### Comparing crystals of space group P4/mbm by formation energy and density

Using VASP and PBEsol, we calculated the formation energy and density for 12 crystals of space group P4/mbm, and the table shows the results.

| crystal | formation energy (eV/atom) | density (g/cm³) |
|---|---|---|
| V2Al5 | −0.19 | 3.634 |
| ZrTiPb2O6 | −2.47 | 8.322 |
| Sr2GaSbO6 | −2.33 | 6.257 |
| Al3Ge2 | 0.14 | 4.249 |
| Hf3Ge2 | −0.77 | 12.312 |
| Mo3C2 | 0.18 | 9.601 |
| AlPt3 | −0.72 | 17.469 |
| CsPbI3 | −1.18 | 5.076 |
| Y2MgSb2 | −0.89 | 5.718 |
| Ca2Au2Pb | −0.70 | 9.319 |
| Mo3B2 | −0.43 | 9.167 |
| Y2Pd2Pb | −0.86 | 9.111 |

Mo3C2 has the highest formation energy in the table, at 0.18 eV/atom, and ZrTiPb2O6 the lowest, at −2.47 eV/atom. Knowing the formation energy of a crystal here tells you little about its density. Among the 3 crystals that contain aluminium, the mean formation energy is −0.26 eV/atom. The remaining crystals average −1.05 eV/atom.